**Crystals that contain aluminium: mean nearest-neighbour distance, density and Fermi velocity**

The table lists mean nearest-neighbour distance, density and Fermi velocity for 7 crystals that contain aluminium. All values were calculated with PBEsol in Quantum ESPRESSO 7.5.

```
crystal,mean nearest-neighbour distance (Å),density (g/cm³),mean Fermi velocity (×10⁵ m/s)
TaAl2Ni (I-4m2),2.67,8.49,3.36
Al2Ru (CdI2 type),2.54,5.84,5.19
AlInAsN (Pmm2),2.14,5.29,7.31
AlNiRu2 (Heusler),2.54,9.50,2.77
AlCoIr2 (P3m1),2.52,14.90,2.72
HfAl (Cmcm),2.74,9.22,4.91
AlPb (R-3m),3.22,7.94,12.80
```

In this table, a higher Fermi velocity tends to go with a lower density. The tendency has exceptions. HfAl and TaAl2Ni are an example of an exception. Although the Fermi velocity of HfAl is higher, at 4.91 ×10⁵ m/s against 3.36 ×10⁵ m/s, its density is higher, at 9.22 g/cm³ against 8.49 g/cm³.